Data set of crystals of space group R3m that contain nitrogen: estimated Vickers hardness and elastic constant C12

Each row of the table is one of 9 crystals of space group R3m that contain nitrogen, and the columns give its estimated Vickers hardness and elastic constant C12. The numbers were calculated in UPET with PET-OMat-S. Calculations of this kind do not tell us whether all of these crystals can actually be made. Some of them exist only on paper.

```
crystal    estimated Vickers hardness (GPa)  C12 (GPa)
GaBN2                                 18.31        178
Al5Ga2N7                              17.88        105
Al4PN3                                11.89         68
AlGaIn3N5                             10.07         86
Al2PN                                  9.09         52
AlGa4P3N2                              8.18         58
AlGa4P4N                               7.07         60
Al4As2PN                               4.79         71
In4As2PN                               3.99         40
```

The estimated Vickers hardness ranges from 3.99 GPa for In4As2PN to 18.31 GPa for GaBN2. Across the table, a higher elastic constant C12 tends to go with a higher estimated Vickers hardness.

Al4As2PN and Al2PN go against this tendency. Al4As2PN has the higher elastic constant C12 of the two (71 GPa against 52 GPa), yet its estimated Vickers hardness (4.79 GPa) is lower than that of Al2PN (9.09 GPa). The mean estimated Vickers hardness is 7.50 GPa among the 6 crystals that contain phosphorus and 15.42 GPa among the others.